Calculations with B3LYP in VASP supplied the band gaps shown below for 14 crystals that contain silver. The calculations start from structures relaxed beforehand with PBE. The mean atomic mass is not a calculated result but follows directly from the formula.

```
crystal      structure  band gap (eV)  mean atomic mass (u)
Ag2O             Pn-3m           1.58                    77
Cu2Ag2SO          Cmm2           2.28                    65
CuAgCl2         P4/mmm           2.33                    61
Ag2BrCl         P4/mmm           2.34                    83
Ag4Br3Cl         Pm-3m           2.34                    88
Ag2BrCl           R-3m           2.50                    83
Ag2BrCl          Fd-3m           2.51                    83
CuAg3I4          P-43m           2.73                   112
InAgBr2          P-3m1           2.74                    96
NaAg4Cl5          C2/m           3.18                    63
NaLiAg8Cl10        P-1           3.21                    62
Li4AgBr5        I4/mmm           3.32                    54
Na2CuAgI4        P-42m           3.48                    91
LaAgO2            R-3m           4.69                    70
```

No crystal in the table exceeds the band gap of LaAgO2, which is 4.69 eV, and none falls below that of Ag2O, which is 1.58 eV. Within this set, knowing the band gap of a crystal says little about its mean atomic mass. Close agreement in band gap between CuAgCl2 and Ag4Br3Cl (2.33 eV against 2.34 eV) is not matched in mean atomic mass, where the values are 61 u and 88 u.